### Effective electron mass and density of crystals that contain gallium

We used the unnamed code with r2SCAN to calculate the effective electron mass and density of 8 crystals that contain gallium, and the table summarizes what came out.

```
crystal	structure	electron mass (mₑ)	density (g/cm³)
Ga2InBN4	P3m1	0.198	6.0
Al4GaIn7N12	P3m1	0.116	5.9
YScGa2O6	R3	0.418	5.5
Sc2AlGa4InO12	P1	0.336	5.1
AlGa2Ag3S6	P31m	0.373	5.0
Sc3Ga5N8	P3m1	0.227	4.9
Ba2AlGa3O8	P3	0.409	4.8
Ga3As2PO12	C2	0.487	4.0
```

Ga3As2PO12 stands out with the largest effective electron mass, 0.487 mₑ, whereas the smallest value, 0.116 mₑ, is found for Al4GaIn7N12. There is a general tendency for the density to be lower where the effective electron mass is larger. YScGa2O6 and Sc3Ga5N8 go against this tendency: with an effective electron mass of 0.418 mₑ, YScGa2O6 exceeds Sc3Ga5N8 (0.227 mₑ) in this respect, yet its density, 5.5 g/cm³, is higher than that of Sc3Ga5N8, 4.9 g/cm³. The 3 crystals that contain nitrogen have a mean effective electron mass of 0.180 mₑ, compared with 0.405 mₑ for the others.